This table holds calculated outward shift of the neighbours and maximum shift of a host atom for 7 niobium vacancies in crystals that contain silicon. The calculations used PBE and were run in VASP.

| crystal | crystal structure | defect | mean outward shift of neighbours (Å) | max. shift of a host atom (Å) |
|---|---|---|---|---|
| NbWMoSi6 | I4mm | Nb vacancy, cell of 35 atoms | -0.05 | 0.08 |
| Nb5Si3 | P6_3/mcm | Nb vacancy (8-fold site), cell of 31 atoms | -0.09 | 0.11 |
| Ti3NbSi4 | Pmmm | Nb vacancy, cell of 31 atoms | -0.07 | 0.13 |
| Ta2NbSi6 | C222 | Nb vacancy, cell of 35 atoms | -0.09 | 0.16 |
| NbSi2 | P6_222 | Nb vacancy, cell of 26 atoms | -0.06 | 0.16 |
| ZrTaNb2Si8 | C222 | Nb vacancy, cell of 35 atoms | -0.04 | 0.20 |
| Ti5Nb3Si8 | Cmmm | Nb vacancy (next to 2 Nb, 8 Si and 2 Ti), cell of 31 atoms | -0.11 | 0.27 |

The largest outward shift of the neighbours in the table belongs to the Nb vacancy in ZrTaNb2Si8 (-0.04 Å), the smallest to the Nb vacancy in Ti5Nb3Si8 (-0.11 Å). I see no clear connection between the maximum shift of a host atom and the outward shift of the neighbours of these crystals.